### Density and bulk modulus of crystals of space group Pm that contain boron

For 10 crystals of space group Pm that contain boron, the density and bulk modulus were calculated with PET-OMat-S using UPET 0.3.1, and the results are collected below. The column for the mean atomic mass is taken from the formula rather than from the calculations.

```
crystal      mean atomic mass (u)  density (g/cm³)  bulk modulus (GPa)
MnFe2CoB4                   33.60            6.955              251.46
Fe2CoNiB4                   34.07            7.173              269.16
MnFe3B4                     33.21            6.823              238.08
Al4GaInB2P8                 35.12            3.091               88.59
FeNi2OsB4                   50.84            9.869              272.24
Fe2CoPtB4                   51.12            9.835              263.14
Fe2CoPdB4                   40.04            7.775              249.16
FeNi3B4                     34.40            7.150              263.01
Ni3OsB4                     51.19            9.866              273.88
Al2BAsN4                    24.47            4.165              178.37
```

Ni3OsB4 has the highest bulk modulus in the table, at 273.88 GPa, and Al4GaInB2P8 the lowest, at 88.59 GPa. In general, where the density is higher, the bulk modulus is higher too, with some exceptions. Fe2CoPdB4 does not fit this tendency. Its density is higher than that of FeNi3B4 (7.775 g/cm³ against 7.150 g/cm³), yet its bulk modulus is lower (249.16 GPa against 263.01 GPa). In the series Fe2CoNiB4 269.16 GPa, Fe2CoPdB4 249.16 GPa, Fe2CoPtB4 263.14 GPa, only one element changes, moving down its group, but the bulk modulus follows no single direction. On average, the bulk modulus comes to 258.04 GPa for the 7 crystals that contain iron and to 180.28 GPa for the remaining ones.